### Data on crystals of space group C2: formation energy, volume per atom and maximum atomic spin moment

This table gives formation energy, volume per atom and maximum atomic spin moment for 9 crystals of space group C2. They were computed in VASP at the PBE+U level.

| crystal | formation energy (eV/atom) | volume per atom (Å³) | max. spin moment of an atom (μB) |
|---|---|---|---|
| Na2Li4Cr2O7 | −1.99 | 9.9 | 2.2 |
| Mn7Co5O16 | −1.74 | 10.7 | 4.5 |
| FeNi4W3O16 | −1.65 | 10.9 | 3.4 |
| Fe8Ni3CuO16 | −1.50 | 11.1 | 4.3 |
| Sr4VFe8O17 | −2.15 | 13.0 | 4.3 |
| BaCrNiF7 | −3.21 | 13.6 | 2.9 |
| K4MgCo3F12 | −2.90 | 13.8 | 2.8 |
| VCuPbF7 | −2.62 | 13.9 | 1.9 |
| Zr2CrAg2F14 | −3.17 | 15.6 | 2.9 |

Where the formation energy is higher, the volume per atom is mostly smaller. Fe8Ni3CuO16 and Na2Li4Cr2O7 go against this tendency. The formation energy of Fe8Ni3CuO16 is higher (−1.50 eV/atom against −1.99 eV/atom), yet its volume per atom is larger: 11.1 Å³ against 9.9 Å³. VCuPbF7 compared with BaCrNiF7 gives a second exception. Its formation energy is higher (−2.62 eV/atom against −3.21 eV/atom), and its volume per atom is nevertheless larger (13.9 Å³ against 13.6 Å³). Of all entries, Zr2CrAg2F14 has the largest volume per atom (15.6 Å³) and Na2Li4Cr2O7 the smallest (9.9 Å³).